Listed below are 14 crystals that contain arsenic, each with its volume per atom, Young's modulus, bulk modulus and Debye temperature, all calculated with PET-OMat-S as implemented in UPET 0.3.1.

<table>
<tr><th>crystal</th><th>structure</th><th>volume per atom (Å³)</th><th>Young's modulus (GPa)</th><th>bulk modulus (GPa)</th><th>elastic Debye temperature (K)</th></tr>
<tr><td>KSnAs</td><td>P6_3mc</td><td>32.8</td><td>35.8</td><td>23</td><td>197</td></tr>
<tr><td>Sn3As4</td><td>P-43m</td><td>29.1</td><td>67.3</td><td>37</td><td>245</td></tr>
<tr><td>Al3Ga3Bi2SbAs3</td><td>Cm</td><td>27.7</td><td>72.4</td><td>49</td><td>256</td></tr>
<tr><td>AlGaIn2SbAs3</td><td>Pmm2</td><td>28.0</td><td>71.8</td><td>51</td><td>260</td></tr>
<tr><td>GaIn2As3</td><td>I-4m2</td><td>27.7</td><td>70.1</td><td>52</td><td>251</td></tr>
<tr><td>Ga5BSb5As</td><td>Pmm2</td><td>26.8</td><td>63.2</td><td>52</td><td>236</td></tr>
<tr><td>Al3Sb2As</td><td>P3m1</td><td>27.9</td><td>76.1</td><td>53</td><td>302</td></tr>
<tr><td>In2BSb2As</td><td>I-4m2</td><td>27.6</td><td>64.0</td><td>54</td><td>230</td></tr>
<tr><td>Al3Ga3Sb2As4</td><td>Cm</td><td>25.7</td><td>87.3</td><td>57</td><td>313</td></tr>
<tr><td>Al3Ga3In2As8</td><td>C2</td><td>25.1</td><td>84.9</td><td>59</td><td>305</td></tr>
<tr><td>Al7As5P2</td><td>R3m</td><td>22.7</td><td>104.0</td><td>71</td><td>416</td></tr>
<tr><td>Ga3AsPN</td><td>P2_1</td><td>18.0</td><td>137.6</td><td>88</td><td>417</td></tr>
<tr><td>VBi2AsO8</td><td>I-4</td><td>13.1</td><td>114.8</td><td>129</td><td>348</td></tr>
<tr><td>Fe2SbAsS2</td><td>P2_1</td><td>15.6</td><td>237.2</td><td>153</td><td>502</td></tr>
</table>

Fe2SbAsS2 stands at the upper end of the range, with a Debye temperature of 502 K, and KSnAs at the lower end, with 197 K. As a rule, though with some exceptions, the crystals with a higher Debye temperature are also those with a higher Young's modulus. AlGaIn2SbAs3 departs from this tendency. Its Debye temperature is higher than that of Al3Ga3Bi2SbAs3 (260 K against 256 K), yet its Young's modulus is lower (71.8 GPa against 72.4 GPa).